**Crystals of space group Cmm2 that contain sulfur: lattice parameter b and band gap from calculations**

Each row is one of 8 crystals of space group Cmm2 that contain sulfur, and the columns give the lattice parameter b and band gap. The numbers are calculated, using PBE as implemented in CP2K.

```
crystal	b (Å)	band gap (eV)
In8Te6SeS	12.13	0.00
Li3NbTe2S2	9.34	1.75
NbAu3Se2S2	8.70	0.43
Zn3CdTe2S2	8.48	0.63
TaNbW2S8	8.42	0.00
TiNbV2S8	8.29	0.00
TaCu3Se2S2	8.16	1.71
Cu3AsSe2S2	7.84	0.00
```

Sorting by band gap tells you little about the lattice parameter b. The two don't follow each other in any obvious way in this set. With PBE, calculated band gaps usually come out smaller than the measured values.